This table holds effective electron mass and density of 19 crystals that contain phosphorus, each computed with PBE using VASP.

```
crystal       structure  electron mass (mₑ)  density (g/cm³)
Al4AsP3             R3m               0.332              2.7
Al6Ga2P7N            Cm               0.189              2.9
WP2O8              Pnnm               1.037              4.0
Al3InSbAsP2        Pmm2               0.147              3.8
Ag3PS4            I-42m               0.197              4.5
Ga2AsP               Cm               0.054              4.6
LaZnPO           P4/nmm               0.255              5.7
Mg4Cd2P2ICl5     I4/mmm               0.192              3.5
Al3InAs2P2         Pmm2               0.308              3.6
Al2Ga2AsP3           Pm               0.332              3.5
Y3ZnTlAsP3          R3m               0.727              4.2
B2PN               Ima2               0.381              3.1
BaNb2P2O11         R-3m               0.756              3.8
GaIn3P4              Pm               0.057              4.5
AlGaIn4AsP5          Cm               0.061              4.4
Mn2PI              R-3m               0.621              5.5
Al3In3As5P         P3m1               0.051              4.4
CsPH2O4          P2_1/m               0.484              3.1
Sn3PO4F3             R3               0.875              4.1
```

Knowing the effective electron mass of a crystal here says little about its density. LaZnPO has the highest density (5.7 g/cm³), Al4AsP3 the lowest (2.7 g/cm³).